This table collects calculated minimum direct gaps for 15 crystals of two elements, obtained with PBE as implemented in Quantum ESPRESSO. Structural relaxation preceded the calculations and was done with rev-vdW-DF2. No calculation is needed for the mean atomic mass, which is determined by the formula.

```
crystal  structure  minimum direct gap (eV)  mean atomic mass (u)
WTe2      P6_3/mmc                    1.009                146.35
WSe2      P6_3/mmc                    1.520                113.93
PbO         Pmn2_1                    1.815                111.60
PbO         P4/nmm                    2.208                111.60
WS2       P6_3/mmc                    1.798                 82.65
GeSe          Pnma                    0.901                 75.80
CdS      NiAs type                    0.618                 72.23
SnO         Pmn2_1                    2.026                 67.35
SnO         Cmc2_1                    1.635                 67.35
GeO         Cmc2_1                    2.247                 44.31
GeF2        rutile                    3.045                 36.88
MoO3          Pnma                    2.644                 35.99
SiC          P-6m2                    1.854                 20.05
SiC         P6_3mc                    3.131                 20.05
BN           P-6m2                    4.443                 12.41
```

At 4.443 eV, the minimum direct gap of BN is the largest in the table, while CdS has the smallest, 0.618 eV. Crystals with a larger minimum direct gap mostly have a lower mean atomic mass.

This does not hold for PbO (P4/nmm) and SnO (Cmc2_1). The minimum direct gap of PbO (P4/nmm) is larger (2.208 eV against 1.635 eV), while its mean atomic mass is higher (111.60 u against 67.35 u). With almost equal minimum direct gap, 2.208 eV for PbO (P4/nmm) and 2.247 eV for GeO, the two differ clearly in mean atomic mass: 111.60 u against 44.31 u.